**Table of band gap and mean nearest-neighbour distance for crystals that contain sulfur**

Calculations with PW91 in Quantum ESPRESSO gave the band gap and mean nearest-neighbour distance of the 14 crystals that contain sulfur listed here. Calculations with PW91 usually underestimate band gaps compared with measurement, so the values here were expected to be too small.

| crystal | band gap (eV) | mean nearest-neighbour distance (Å) |
|---|---|---|
| Zn3SeS2 (P3m1) | 1.4 | 2.370 |
| ScS (rock salt) | 0.0 | 2.607 |
| TaInS2 (P-6m2) | 0.0 | 2.589 |
| Pb2SeS (Pmm2) | 0.5 | 2.971 |
| Zn2TeS (P3m1) | 0.2 | 2.439 |
| Y3BePS4 (P-43m) | 1.7 | 2.383 |
| YS (rock salt) | 0.0 | 2.765 |
| ScTaS2 (P-6m2) | 0.0 | 2.508 |
| NbS (NiAs type) | 0.0 | 2.548 |
| PtS (P4_2/mmc) | 0.4 | 2.335 |
| CdS (zinc blende) | 1.0 | 2.567 |
| SnPbTeS (P4/mmm) | 0.0 | 3.109 |
| MgS (rock salt) | 2.8 | 2.616 |
| CsLuS2 (P6_3/mmc) | 2.2 | 2.905 |

The band gap and the mean nearest-neighbour distance showed no evident connection among these crystals.